# Band gap and formation energy of crystals of space group P3m1

In this example we look at 9 crystals of space group P3m1. For each of them the table gives the band gap and formation energy, all calculated with r2SCAN+D3(BJ) using the unnamed code.

| crystal | band gap (eV) | formation energy (eV/atom) |
|---|---|---|
| Pt4Te7S | 0.000 | -0.41 |
| Y2Bi2NCl | 0.000 | -0.90 |
| Zn4Hg2Te3Se3 | 0.000 | -0.48 |
| SbAs5Te7Se2 | 0.147 | -0.02 |
| WMoTe2Se2 | 0.656 | -0.41 |
| GaIn3Se3S | 0.965 | -0.67 |
| Zn4Te2SeS | 0.994 | -0.67 |
| SbTeI | 1.034 | -0.38 |
| Sn4SeS7 | 1.633 | -0.58 |

It is worth checking whether the band gap and the formation energy are related, but in this table there is no clear connection between them. It can also help to split the table into groups. The 4 crystals that contain sulfur have a mean band gap of 0.898 eV, while the rest have a mean of 0.367 eV.